## Table of mean nearest-neighbour distance, density and band gap: crystals of two elements

This table holds calculated mean nearest-neighbour distance, density and band gap for 9 crystals of two elements. The calculations were done in CP2K at the optB88-vdW level. One column, the mean atomic mass, comes from the formula rather than from the calculations.

```
crystal    structure  mean atomic mass (u)  mean nearest-neighbour distance (Å)  density (g/cm³)  band gap (eV)
AsCl5         P2_1/c                  42.0                                 2.24            2.475           0.96
B6P             R-3m                  13.7                                 1.76            2.599           2.47
Cd3P2          Pn-3m                  79.8                                 2.73            5.305           0.00
AlNi       CsCl type                  42.8                                 2.50            5.906           0.00
TiO2       CdI2 type                  26.6                                 1.98            3.786           2.44
HfCl4           C2/c                  64.1                                 2.38            4.050           3.72
GaSb     zinc blende                  95.7                                 2.71            5.206           0.00
AlN         wurtzite                  20.5                                 1.89            3.235           4.32
Hf5Se4          I4/m                 134.3                                 2.78           10.424           0.00
```

If one sorts the crystals by mean nearest-neighbour distance, the band gap mostly moves the other way: a larger mean nearest-neighbour distance tends to come with a smaller band gap. One exception is HfCl4. Its mean nearest-neighbour distance is larger than that of TiO2 (2.38 Å against 1.98 Å), and still its band gap, at 3.72 eV, is larger than that of TiO2, at 2.44 eV.